In the table, 6 crystals of two elements are listed together with their effective hole mass, effective electron mass and volume per atom, obtained from PBEsol calculations performed in Quantum ESPRESSO. The mean atomic mass listed for each crystal is fixed by its formula rather than computed.

```
crystal  structure  mean atomic mass (u)  hole mass (mₑ)  electron mass (mₑ)  volume per atom (Å³)
Al2O3          R3m                    20           0.772                0.37                 9.060
HfO2        Pca2_1                    70           1.899                1.85                11.009
SnO2      P4_2/nmc                    50           1.048                0.15                11.404
RbN3        P4/mmm                    32           2.097                0.62                19.162
GeSe2       P3_121                    77           0.624                0.47                26.103
CdTe      wurtzite                   120           0.160                0.06                34.374
```

The volumes per atom range from 9.060 Å³ for Al2O3 to 34.374 Å³ for CdTe. When the crystals are compared in pairs, the one with the higher mean atomic mass usually also has the larger volume per atom. Compare HfO2 and RbN3: the mean atomic mass is higher for HfO2 (70 u against 32 u), whereas the volume per atom of HfO2 is smaller (11.009 Å³ against 19.162 Å³). This does not follow the tendency.